**Calculated effective electron mass, band gap, density and mean nearest-neighbour distance of crystals of space group R3 that contain oxygen**

For 9 crystals of space group R3 that contain oxygen, the table gives the effective electron mass, band gap, density and mean nearest-neighbour distance. These are calculated values, obtained with r2SCAN in VASP 6.6.1.

| crystal | electron mass (mₑ) | band gap (eV) | density (g/cm³) | mean nearest-neighbour distance (Å) |
|---|---|---|---|---|
| MgCdWGeO6 | 1.205 | 1.9 | 6.5 | 1.948 |
| ScIn3O6 | 0.287 | 2.8 | 6.4 | 2.109 |
| Li2ZrSeO6 | 0.812 | 2.8 | 4.7 | 1.861 |
| Li2ZrSO6 | 0.905 | 3.4 | 4.2 | 1.770 |
| ScAl2BiO6 | 0.606 | 3.5 | 6.5 | 1.954 |
| LuAl2InO6 | 0.387 | 3.5 | 7.2 | 1.935 |
| Li2ZrTeO6 | 0.770 | 3.7 | 5.1 | 1.947 |
| Al2GaInO6 | 0.317 | 4.0 | 5.7 | 1.920 |
| La2LuInO6 | 0.490 | 4.0 | 7.2 | 2.225 |

Looking down the table, you will see that a larger mean nearest-neighbour distance mostly comes with a higher density, although not in every case. Compare LuAl2InO6 with ScIn3O6. The density is 7.2 g/cm³ for LuAl2InO6 and 6.4 g/cm³ for ScIn3O6, so LuAl2InO6 has the higher density. Even so, its mean nearest-neighbour distance is smaller: 1.935 Å against 2.109 Å. The mean nearest-neighbour distance spans a range from 1.770 Å for Li2ZrSO6 up to 2.225 Å for La2LuInO6, which mark the smallest and largest values in the set.